### Mean nearest-neighbour distance, elastic constant C33 and elastic constant C12 calculated for crystals of four elements

We report here the mean nearest-neighbour distance, elastic constant C33 and elastic constant C12 of 9 crystals of four elements, as calculated at the PBEsol level in VASP.

| crystal | structure | mean nearest-neighbour distance (Å) | C33 (GPa) | C12 (GPa) |
|---|---|---|---|---|
| ScAlB2N4 | P-42m | 1.732 | 454.4 | 206 |
| Mg2ZnCdTe4 | P-4m2 | 2.737 | 53.9 | 23 |
| Al3GaAg4O8 | R-3m | 1.967 | 482.0 | 89 |
| NaAg2IBr2 | P3m1 | 2.888 | 42.4 | 29 |
| TiAlCoRh | P4mm | 2.532 | 311.2 | 186 |
| Cd3HgTe2Se2 | P3m1 | 2.690 | 74.9 | 39 |
| ZnAlSbSe | R3m | 2.508 | 107.3 | 35 |
| In6SbAs2P3 | P-4m2 | 2.599 | 81.5 | 30 |
| MgSnB2O6 | R-3 | 1.524 | 189.3 | 104 |

A higher elastic constant C33 is, on the whole, accompanied by a smaller mean nearest-neighbour distance. This tendency is not without exceptions. Al3GaAg4O8 has a higher elastic constant C33 than MgSnB2O6 (482.0 GPa against 189.3 GPa), yet its mean nearest-neighbour distance is larger (1.967 Å against 1.524 Å).